Volume per atom, net spin moment per atom and formation energy for a set of crystals that contain antimony

We calculated the volume per atom, net spin moment per atom and formation energy of 10 crystals that contain antimony with PBE. The calculations used VASP. The table gives the results.

```
crystal                volume per atom (Å³)  net moment per atom (μB)  formation energy (eV/atom)
Mn2BiSb (P-6m2)                       21.82                      1.69                        0.08
Cr4SiSb2 (I4/mcm)                     15.65                      0.80                        0.06
KCrSb4 (Pnma)                         30.22                      0.48                        0.03
HfV2Sb3 (Cmcm)                        20.15                      0.14                       −0.15
Ca3Co3Sb4 (I-42d)                     22.29                      0.05                       −0.38
K6Na3MnSb4 (P6_3/mmc)                 34.64                      0.00                       −0.37
Cs2NiSb2 (Cmcm)                       38.74                      0.00                       −0.35
Zr5NiSb3 (P6_3/mcm)                   20.79                      0.00                       −0.72
NiPd2Sb (Pmma)                        15.51                      0.00                       −0.26
ScNi4Sb2 (P4_2/mnm)                   15.53                      0.00                       −0.37
```

A trend links the two properties. When the formation energy is higher, the net spin moment per atom is usually larger as well. Cs2NiSb2 and Ca3Co3Sb4 go against this trend. The formation energy of Cs2NiSb2 is higher (−0.35 eV/atom against −0.38 eV/atom). Yet its net spin moment per atom is smaller: 0.00 μB against 0.05 μB. The mean net spin moment per atom is 0.00 μB among the 4 crystals that contain nickel and 0.53 μB among the remaining ones.

Measured volumes are usually slightly smaller than those from PBE. Densities from PBE are therefore slightly low.